Calculated volume per atom and band gap for crystals that contain magnesium

This page collects the volume per atom and band gap of 14 crystals that contain magnesium, as calculated with r2SCAN in the unnamed code.

```
crystal         structure  volume per atom (Å³)  band gap (eV)
MgHf3N4             Pm-3m                 11.28          0.000
MgSb2              I4/mcm                 25.47          0.000
La2MgIn9            P-3m1                 26.36          0.000
Mg2VGaP4              I-4                 22.04          0.252
MgAg2GeTe4          I-42m                 32.01          0.336
MgZnSe2              R-3m                 19.67          0.871
MgZnCd4Te6             Cm                 33.82          1.435
Mg4Cd3O7             C2/m                 11.08          1.635
MgCdO2              I-42d                 13.84          1.673
MgCu2SiS4          Pmn2_1                 18.63          2.217
Mg2Zn2SiSnO8         Imm2                 10.51          2.624
Mg5Te4S             I-4m2                 31.20          2.805
MgS           zinc blende                 22.69          4.141
MgTa2O6              C2/m                 12.36          5.022
```

Knowing the band gap of a crystal in this table tells one little about its volume per atom. MgZnCd4Te6 has the largest volume per atom in the table, at 33.82 Å³, while Mg2Zn2SiSnO8 has the smallest volume per atom, at 10.51 Å³.